### Effective electron mass, density and lattice parameter a of crystals of space group P3m1

Values of effective electron mass, density and lattice parameter a for 6 crystals of space group P3m1 are given below. They were calculated with SIESTA at the revPBE+D3(BJ) level.

| crystal | electron mass (mₑ) | density (g/cm³) | a (Å) |
|---|---|---|---|
| Al8Te2Se3S3 | 0.65 | 3.49 | 3.7327 |
| ZnCd2Te2Se | 0.08 | 5.80 | 4.3795 |
| Ga8Te2Se3S3 | 0.11 | 4.92 | 3.8005 |
| MgCd2Te2Se | 0.11 | 5.16 | 4.4664 |
| Al3AsP2 | 0.32 | 2.90 | 3.8882 |
| Ga3InSe4 | 0.09 | 5.14 | 3.8668 |

Al8Te2Se3S3 has the largest effective electron mass in the table, at 0.65 mₑ. ZnCd2Te2Se has the smallest, at 0.08 mₑ. The effective electron mass and the density tend to move in opposite directions in this table. The tendency does not hold for Al8Te2Se3S3 and Al3AsP2. Here Al8Te2Se3S3 has the larger effective electron mass, 0.65 mₑ against 0.32 mₑ, but a higher density, 3.49 g/cm³ against 2.90 g/cm³.